This table gathers calculated outward shift of the neighbours and maximum shift of a host atom for 7 phosphorus vacancies. The calculations were done in UPET with PET-OMat-S.

```
crystal     crystal structure                                               defect  mean outward shift of neighbours (Å)  max. shift of a host atom (Å)
Sr3P2O8                  R-3m                          P vacancy, cell of 51 atoms                                 −0.28                          1.452
AlGa2In3P6                 Pm            P vacancy (site 1 of 6), cell of 23 atoms                                 −0.14                          0.494
CdP2                   Pna2_1            P vacancy (site 1 of 2), cell of 23 atoms                                 −0.21                          0.392
Al2GaInP4                P3m1  P vacancy (next to 3 Al and 1 Ga), cell of 31 atoms                                 −0.08                          0.334
Al3GaAsP3                 R3m           P vacancy (next to 4 Al), cell of 31 atoms                                 −0.08                          0.189
NaZnP                  P4/nmm                          P vacancy, cell of 23 atoms                                 −0.10                          0.114
ScP                 rock salt                          P vacancy, cell of 31 atoms                                  0.09                          0.091
```

Of the crystals in the table, the P vacancy in Sr3P2O8 has the largest maximum shift of a host atom, at 1.452 Å, and the P vacancy in ScP has the smallest maximum shift of a host atom, at 0.091 Å. As a rule of thumb for this table, the outward shift of the neighbours is smaller in crystals whose maximum shift of a host atom is larger. The tendency does not hold everywhere. Compare the P vacancy in Al2GaInP4 and the P vacancy in NaZnP: the maximum shift of a host atom is 0.334 Å for the P vacancy in Al2GaInP4 and 0.114 Å for the P vacancy in NaZnP, while the outward shift of the neighbours is −0.08 Å for the P vacancy in Al2GaInP4 and −0.10 Å for the P vacancy in NaZnP, so the outward shift of the neighbours of the P vacancy in Al2GaInP4 is larger.